# Crystals of two elements: volume per atom and density

Calculations with r2SCAN+rVV10 in VASP 6.6.1 give the volume per atom and density of the 7 crystals of two elements listed in the table below. The mean atomic mass in the table is not a result of the calculations. It follows directly from the formula.

\begin{tabular}{lrrrr}
\hline
crystal & structure & volume per atom (Å³) & density (g/cm³) & mean atomic mass (u) \\
\hline
CsI & CsCl type & 47.0 & 4.58 & 129.9 \\
LaAg & CsCl type & 27.3 & 7.52 & 123.4 \\
Ta2H & C222 & 12.9 & 15.61 & 121.0 \\
BBi & zinc blende & 20.4 & 8.93 & 109.9 \\
ZrC & rock salt & 13.0 & 6.58 & 51.6 \\
BeSe & zinc blende & 17.1 & 4.26 & 44.0 \\
SiF & R-3m & 11.5 & 3.39 & 23.5 \\
\hline
\end{tabular}

- Of all the crystals in the table, CsI has the largest volume per atom, 47.0 Å³, and SiF the smallest, 11.5 Å³.
- As a broad tendency, the crystals with the larger volume per atom are also those with the higher mean atomic mass, but the tendency admits exceptions.
- Compare BeSe with Ta2H. The volume per atom is 17.1 Å³ for BeSe and 12.9 Å³ for Ta2H, so that of BeSe is larger. Even so, the mean atomic mass of BeSe, 44.0 u, is lower than that of Ta2H, 121.0 u.
- For Ta2H the volume per atom is 12.9 Å³, for ZrC it is 13.0 Å³, hardly different. The mean atomic mass of the two, 121.0 u and 51.6 u, differs clearly.